The table lists the minimum direct gap and mean nearest-neighbour distance of 14 crystals that contain cadmium, calculated with rev-vdW-DF2 in VASP. Unlike the calculated properties, the mean atomic mass requires nothing beyond the formula.

| crystal | minimum direct gap (eV) | mean nearest-neighbour distance (Å) | mean atomic mass (u) |
|---|---|---|---|
| Cd3SO6 (P2_1/m) | 0.211 | 1.87 | 47 |
| CdTe (wurtzite) | 0.534 | 2.84 | 120 |
| Mg2CdSn5Se8 (Pm) | 0.722 | 2.70 | 87 |
| CdSnTeSe (Pmn2_1) | 0.747 | 2.79 | 109 |
| MgCd2Sn3O6 (P4mm) | 0.804 | 2.20 | 58 |
| CdS (P3_221) | 1.025 | 2.54 | 72 |
| CdSnO3 (R-3) | 1.126 | 2.11 | 56 |
| CdPbO2 (C2/m) | 1.553 | 2.25 | 88 |
| ZnCdGe2O4 (Cm) | 1.927 | 1.94 | 48 |
| ZnCdH4O4 (P2/m) | 1.948 | 1.23 | 25 |
| CdGeO2 (Pnma) | 2.045 | 1.96 | 54 |
| CdBr2 (R-3m) | 2.732 | 2.80 | 91 |
| CdMoTeO6 (P-42_1m) | 3.161 | 1.88 | 48 |
| Rb2CdCl2F2 (P4/mmm) | 3.745 | 2.58 | 56 |

The mean nearest-neighbour distance ranges from 1.23 Å for ZnCdH4O4 to 2.84 Å for CdTe. With some exceptions, the crystals with larger mean nearest-neighbour distances are also those with higher mean atomic masses. Compare Rb2CdCl2F2 (mean nearest-neighbour distance 2.58 Å, mean atomic mass 56 u) with CdPbO2 (mean nearest-neighbour distance 2.25 Å, mean atomic mass 88 u). The mean nearest-neighbour distance is larger for Rb2CdCl2F2, but the mean atomic mass is lower, contrary to the tendency.